A table of rhenium-doped crystals with their gap between filled and empty levels, distance to the site's neighbours and maximum atomic spin moment

Let us work through a set of 9 rhenium-doped crystals. Their gap between filled and empty levels, distance to the site's neighbours and maximum atomic spin moment were calculated with the unnamed code at the r2SCAN level and are listed below.

\begin{tabular}{lrrrrr}
\hline
crystal & crystal structure & defect & gap between filled and empty levels (eV) & mean distance to neighbours (Å) & max. spin moment of an atom (μB) \\
\hline
Rb3Cr2Cl9 & P6\_3/mmc & Re-doped, cell of 28 atoms & 0.546 & 2.396 & 2.7 \\
BaSi2 & Pnma & Re-doped, cell of 24 atoms & 0.000 & 2.555 & 0.7 \\
SnS & Pnma & Re-doped, cell of 32 atoms & 0.213 & 2.373 & 0.7 \\
GeTe & R3m & Re-doped, cell of 54 atoms & 0.199 & 2.782 & 0.7 \\
ZnTe & zinc blende & Re-doped, cell of 32 atoms & 0.000 & 2.597 & 0.6 \\
Cu2ZnSnSe4 & I-4 & Re-doped, cell of 40 atoms & 0.000 & 2.394 & 0.6 \\
HfO2 & P4\_2/nmc & Re-doped, cell of 48 atoms & 0.589 & 1.990 & 0.6 \\
CdAs2 & I4\_122 & Re-doped, cell of 24 atoms & 0.000 & 2.458 & 0.5 \\
Si3N4 & P31c & Re-doped, cell of 28 atoms & 0.674 & 1.954 & 0.5 \\
\hline
\end{tabular}

Here the two properties run against each other: where the distance to the site's neighbours is larger, the gap between filled and empty levels is usually smaller. A departure from this is found for Re-doped GeTe and Re-doped Cu2ZnSnSe4. Although the distance to the site's neighbours of Re-doped GeTe is larger (2.782 Å versus 2.394 Å), its gap between filled and empty levels is larger (0.199 eV versus 0.000 eV). The distance to the site's neighbours alone does not settle the gap between filled and empty levels. For Re-doped Rb3Cr2Cl9 and Re-doped SnS, the distance to the site's neighbours is 2.396 Å and 2.373 Å, nearly equal, but the gap between filled and empty levels is 0.546 eV and 0.213 eV. Reading down the distance to the site's neighbours column, Re-doped GeTe has the largest value at 2.782 Å, and Re-doped Si3N4 has the smallest at 1.954 Å.